For 6 crystals of space group I-42d that contain selenium, the lattice parameter a, density and band gap were computed at the WC level with GPAW. The results are collected in the table. The column of mean atomic masses is taken from the formulas and does not stem from the calculations.

| crystal | a (Å) | mean atomic mass (u) | density (g/cm³) | band gap (eV) |
|---|---|---|---|---|
| LiAlSe2 | 5.89 | 48 | 3.446 | 2.902 |
| SiSe2 | 5.78 | 62 | 4.069 | 2.218 |
| LiGaSe2 | 5.88 | 59 | 4.177 | 2.059 |
| LiInSe2 | 5.97 | 70 | 4.465 | 1.568 |
| AlAgSe2 | 5.91 | 73 | 5.041 | 1.039 |
| GaAgSe2 | 5.93 | 84 | 5.685 | 0.164 |

The lattice parameter a ranges from 5.78 Å for SiSe2 to 5.97 Å for LiInSe2. Where the density is higher, the lattice parameter a is, as a rule, larger too.

Against this trend, the lattice parameter a of SiSe2 (5.78 Å) is smaller than that of LiAlSe2 (5.89 Å), even though the density of SiSe2 (4.069 g/cm³) is higher than that of LiAlSe2 (3.446 g/cm³). The lattice parameter a does not follow a single direction down the group in the series LiAlSe2 5.89 Å, LiGaSe2 5.88 Å, LiInSe2 5.97 Å, where all other elements are kept the same.